Listed are 9 crystals that contain titanium together with their densities of states near the Fermi level. The values were calculated in VASP with PBE+rVV10L. The structural parameters on which these values rest were obtained in an earlier relaxation with LDA. While the other quantities are calculated, the mean atomic mass is fixed by the chemical formula.

| crystal | structure | mean atomic mass (u) | DOS within 0.2 eV of the Fermi level (states/eV per atom) |
|---|---|---|---|
| TiMnPb2O6 | P4/mmm | 61.32 | 0.12 |
| TiCrPb2O6 | P4/mmm | 61.03 | 0.29 |
| TiVPb2O6 | P4/mmm | 60.92 | 0.29 |
| TiTaPb2O6 | P4/mmm | 73.92 | 0.28 |
| TiNbPb2O6 | P4/mmm | 65.12 | 0.23 |
| Ti4ZnPt | C2/m | 75.32 | 0.86 |
| TiMoN2 | P6_3/mmc | 42.96 | 0.39 |
| La2ScTi | Pmm2 | 92.66 | 1.52 |
| TiB | Pnma | 29.34 | 0.49 |

No consistent relation between the density of states near the Fermi level and the mean atomic mass can be seen in these data. Separating the 5 crystals that contain lead from the others gives mean density of states near the Fermi level values of 0.24 states/eV per atom and 0.81 states/eV per atom respectively.